Band gap on the k-point mesh and net spin moment per atom of crystals of space group C2/m

The band gap on the k-point mesh and net spin moment per atom of 10 crystals of space group C2/m were calculated with r2SCAN in VASP and are tabulated below. Before these calculations, the structures were relaxed with PBE+U. Gaps under 0.1 eV are given as zero.

```
crystal      gap on the k-point mesh (eV)  net moment per atom (μB)
RbCoW2O8                             0.74                       0.3
NaTi2FeF11                           0.22                       0.3
Mn3Fe4HgO12                          0.00                       0.2
V4PbO8                               0.00                       0.1
Na3V2Ag2F13                          0.23                       0.1
VCo2MoO8                             0.00                       0.1
RbMnMo2O8                            0.97                       0.0
K3CoO3                               1.01                       0.0
Cr3Bi2SbO9                           2.07                       0.0
KNa7Co2O6                            0.99                       0.0
```

- Band gap on the k-point mesh and net spin moment per atom tend to move in opposite directions, a larger band gap on the k-point mesh mostly going with a smaller net spin moment per atom.
- Although the band gap on the k-point mesh of RbCoW2O8 is larger than that of V4PbO8 (0.74 eV against 0.00 eV), its net spin moment per atom is larger (0.3 μB against 0.1 μB).
- The 3 crystals that contain vanadium have a mean band gap on the k-point mesh of 0.08 eV, the others one of 0.86 eV.